This table lists the mean nearest-neighbour distance, density of states near the Fermi level, energy above the bulk and work function of 6 sheets that contain palladium, calculated with PBE+D3(BJ) in GPAW 26.7.0.

| crystal | form | mean nearest-neighbour distance (Å) | DOS within 0.2 eV of the Fermi level (states/eV per atom) | energy above the bulk (J/m²) | work function (eV) |
|---|---|---|---|---|---|
| PdBi2 | 2 layers | 2.965 | 0.49 | 1.11 | 3.80 |
| TaNbPdSe6 | 2 layers | 2.532 | 0.19 | 0.56 | 5.16 |
| TaNbPdS6 | 2 layers | 2.405 | 0.16 | 0.54 | 5.59 |
| Ta2PdSe6 | single layer | 2.534 | 0.15 | 0.54 | 5.11 |
| Ta2PdSe2S4 | 2 layers | 2.440 | 0.15 | 0.54 | 5.49 |
| Ta2PdS6 | 2 layers | 2.407 | 0.15 | 0.54 | 5.48 |

The mean density of states near the Fermi level is 0.15 states/eV per atom across the 3 crystals that contain sulfur, compared with 0.28 states/eV per atom across the others. Crystals with a higher energy above the bulk tend to have a higher density of states near the Fermi level as well.